Sheets that contain sulfur: electron affinity and mean nearest-neighbour distance

Each row of the table is one of 8 sheets that contain sulfur. The columns give the electron affinity and mean nearest-neighbour distance. All entries were obtained with PBEsol+D3 in SIESTA.

```
crystal          form  electron affinity (eV)  mean nearest-neighbour distance (Å)
In3Se2S      2 layers                    4.49                                 2.59
As2S3    single layer                    3.73                                 2.30
InS          3 layers                    3.97                                 2.56
Al2SeS       2 layers                    4.11                                 2.39
In4Se3S      2 layers                    4.53                                 2.61
SnS2     single layer                    5.22                                 2.59
GaS      single layer                    3.58                                 2.34
Bi2S3    single layer                    5.29                                 2.78
```

The table shows a tendency. A larger electron affinity usually comes with a larger mean nearest-neighbour distance. An exception appears with As2S3 and GaS. With 3.73 eV, As2S3 has the larger electron affinity, while GaS has 3.58 eV. The mean nearest-neighbour distance of As2S3, 2.30 Å, is smaller than the 2.34 Å of GaS. No crystal in the table exceeds the mean nearest-neighbour distance of Bi2S3, which is 2.78 Å. None falls below that of As2S3, which is 2.30 Å.